For this report I calculated the volume per atom and density of states near the Fermi level of 13 crystals of two elements, using vdW-DF-cx in VASP 6.6.1, and the results are gathered in the table below.

| crystal | structure | volume per atom (Å³) | DOS within 0.2 eV of the Fermi level (states/eV per atom) |
|---|---|---|---|
| RhO2 | rutile | 10.3 | 0.62 |
| TaC | rock salt | 11.1 | 0.32 |
| AlCo | CsCl type | 11.3 | 0.41 |
| CuMo | P4/mmm | 13.5 | 0.66 |
| V2Pd | P4/nmm | 13.6 | 0.88 |
| ScCu3 | I4/mmm | 13.8 | 0.47 |
| ZrIr3 | Cu3Au type | 15.4 | 0.68 |
| Al2Cu | antifluorite | 15.8 | 0.28 |
| TaMo | CsCl type | 16.4 | 0.59 |
| RhS2 | rutile | 17.4 | 1.21 |
| ZrMo2 | cubic Laves | 17.9 | 0.55 |
| CuSn | R-3m | 18.4 | 0.36 |
| LaIn3 | Cu3Au type | 26.2 | 0.52 |

No clear trend links the density of states near the Fermi level to the volume per atom in this set of results. Although the volume per atom of V2Pd (13.6 Å³) is very close to that of ScCu3 (13.8 Å³), the density of states near the Fermi level is quite different: 0.88 states/eV per atom against 0.47 states/eV per atom.